# Calculated defect formation energy and density of states near the Fermi level in point defects in crystals that contain nickel

Calculated defect formation energy and density of states near the Fermi level are given here for 11 point defects in crystals that contain nickel. The method is PBEsol, and the program is GPAW 26.7.0.

```
crystal	crystal structure	defect	defect formation energy (eV)	DOS within 0.4 eV of the Fermi level (states/eV per atom)
HfCoNiSi2	I-4m2	Ni-on-Co antisite, cell of 25 atoms	-0.095	0.6
Co3NiSi8	R-3m	Co vacancy (site 2 of 2), cell of 35 atoms	2.566	0.2
LuAlNiRe	F-43m	Ni-on-Lu antisite, cell of 32 atoms	-0.420	0.8
MnFeNi3Pd3	P-4m2	Mn vacancy, cell of 31 atoms	1.728	0.8
Hf2TiNiSi8	Pm	Hf interstitial, cell of 25 atoms	2.488	0.4
NiPtSi2	P4mm	Si vacancy (next to 4 Ni, 2 Pt and 4 Si), cell of 31 atoms	0.989	0.2
NiPdSi4	R-3m	Ni-on-Si antisite (next to 1 Ni, 3 Pd and 6 Si), cell of 24 atoms	0.019	0.3
Al5Ni3	P4/mmm	H interstitial, cell of 33 atoms	0.735	0.3
NiP3	Im-3	P interstitial, cell of 33 atoms	2.318	0.4
NiCuSi	half-Heusler	Si vacancy, cell of 23 atoms	3.204	0.5
Al2NiRu	P4/mmm	Ru vacancy, cell of 31 atoms	1.980	0.4
```

Sorting the table by the defect formation energy does not bring the densities of states near the Fermi level into any clear order.

The defects are neutral. Their energies refer to atoms exchanged with the pure elements.